Calculated mean nearest-neighbour distance, density and minimum direct gap for crystals of space group P-3m1

This log entry collects the mean nearest-neighbour distance, density and minimum direct gap of 15 crystals of space group P-3m1, calculated at the PBEsol+D3(BJ) level in GPAW. The column for mean atomic mass is fixed by each formula and was not calculated.

| crystal | mean atomic mass (u) | mean nearest-neighbour distance (Å) | density (g/cm³) | minimum direct gap (eV) |
|---|---|---|---|---|
| CaMg2Bi2 | 101.33 | 2.942 | 6.00 | 0.772 |
| BaCa2Sb2 | 92.20 | 3.168 | 4.27 | 1.382 |
| BaMg2Sb2 | 85.89 | 2.961 | 4.72 | 1.530 |
| CaMg2Sb2 | 66.44 | 2.876 | 4.16 | 1.439 |
| La2O3 | 65.16 | 2.407 | 6.93 | 3.865 |
| Ga2SeS | 62.62 | 2.392 | 4.74 | 1.220 |
| CaMg2As2 | 47.71 | 2.687 | 3.61 | 1.787 |
| CaZn2P2 | 46.56 | 2.476 | 4.34 | 1.109 |
| BSe | 44.89 | 1.874 | 4.87 | 2.788 |
| Mg3As2 | 44.55 | 2.632 | 3.68 | 1.109 |
| Mg3P2 | 26.97 | 2.550 | 2.43 | 1.952 |
| BS | 21.44 | 1.812 | 2.73 | 2.932 |
| Li6NCl3 | 16.20 | 2.229 | 2.00 | 2.175 |
| CaH2O2 | 14.82 | 1.250 | 2.44 | 4.358 |
| MgH2O2 | 11.66 | 1.198 | 2.55 | 4.590 |

The largest minimum direct gap in the table belongs to MgH2O2 (4.590 eV), the smallest minimum direct gap to CaMg2Bi2 (0.772 eV). Set side by side, mean nearest-neighbour distance and minimum direct gap mostly run against each other, a larger mean nearest-neighbour distance going with a smaller minimum direct gap. Compared with CaZn2P2, BaMg2Sb2 has a larger mean nearest-neighbour distance, 2.961 Å against 2.476 Å, and nevertheless a larger minimum direct gap, 1.530 eV against 1.109 eV. The series CaMg2As2 1.787 eV, CaMg2Sb2 1.439 eV, CaMg2Bi2 0.772 eV changes one element down a group, and the minimum direct gap decreases at each step.